## Table of maximum gap near the Fermi level and maximum shift of a host atom, point defects in crystals that contain arsenic

The following table contains the maximum gap near the Fermi level and maximum shift of a host atom of 10 point defects in crystals that contain arsenic. All values are calculated, using PBE in GPAW.

\begin{tabular}{lrrrr}
\hline
crystal & crystal structure & defect & max. gap near the Fermi level (eV) & max. shift of a host atom (Å) \\
\hline
AlGa2As3 & Pm & Ga-on-Al antisite (site 2 of 2), cell of 24 atoms & 0.491 & 0.0 \\
GaAlAs2 & C2 & Ga-on-Al antisite (site 1 of 2), cell of 36 atoms & 0.854 & 0.0 \\
AlGaInAs3 & Cm & Al-on-Ga antisite (site 2 of 2), cell of 24 atoms & 0.322 & 0.0 \\
Al3As2P & Imm2 & Li interstitial, cell of 31 atoms & 1.417 & 0.1 \\
GaIn3As4 & P-43m & As-on-Ga antisite, cell of 32 atoms & 0.353 & 0.1 \\
AlGa2As2P & Pm & Ga vacancy (site 2 of 4), cell of 23 atoms & 0.698 & 0.2 \\
AlGa4As5 & Cm & Ga vacancy (site 1 of 4), cell of 29 atoms & 0.509 & 0.3 \\
LiGaAsI & R3m & Ga interstitial, cell of 29 atoms & 0.446 & 0.4 \\
K2CuAs & Cmcm & As-on-Cu antisite, cell of 32 atoms & 0.506 & 0.4 \\
AlAs & zinc blende & As interstitial, cell of 55 atoms & 0.612 & 1.3 \\
\hline
\end{tabular}

No clear relation between the maximum gap near the Fermi level and the maximum shift of a host atom is apparent in this table. Averaged over the 7 crystals that contain gallium, the maximum gap near the Fermi level is 0.525 eV. For the others the average is 0.845 eV. The Li interstitial in Al3As2P shows the largest maximum gap near the Fermi level, 1.417 eV, whereas the Al-on-Ga antisite in AlGaInAs3 shows the smallest, 0.322 eV.